# Ionisation energy and minimum direct gap across films that contain titanium

For 8 films that contain titanium, the table gives ionisation energy and minimum direct gap. Everything in it was computed with LAK in VASP 6.6.1. Before these calculations, the structures had been relaxed with PBEsol, which is another method.

\begin{tabular}{lrrrr}
\hline
crystal & crystal structure & film & ionisation energy (eV) & minimum direct gap (eV) \\
\hline
MgTiBi2O6(11-20) & R-3 & 11.3 Å & 5.90 & 2.7 \\
TiC(110) & zinc blende & 11.6 Å & 3.72 & 0.6 \\
Ti5Se2O8(001) & – & 12 Å, Se at the surface & 6.41 & 0.8 \\
TiGe2O6(001) & C2 & 11.6 Å & 8.76 & 4.3 \\
TiO2(100) & P4\_2/mnm & 13.8 Å & 8.09 & 2.7 \\
ZrTiO4(010) & P2/c & 15.4 Å & 8.41 & 3.9 \\
Ti2SeO3(101) & – & 10 Å, Se at the surface & 6.74 & 1.3 \\
TiSiO4(110) & Imm2 & 14.6 Å & 6.49 & 1.0 \\
\hline
\end{tabular}

The highest ionisation energy here belongs to TiGe2O6(001), at 8.76 eV. The lowest ionisation energy belongs to TiC(110), at 3.72 eV. Broadly, the crystals with a higher ionisation energy are the ones with a larger minimum direct gap, though there are exceptions. TiSiO4(110) doesn't fit that tendency. Its ionisation energy is higher than that of MgTiBi2O6(11-20) (6.49 eV against 5.90 eV), yet its minimum direct gap is smaller (1.0 eV against 2.7 eV).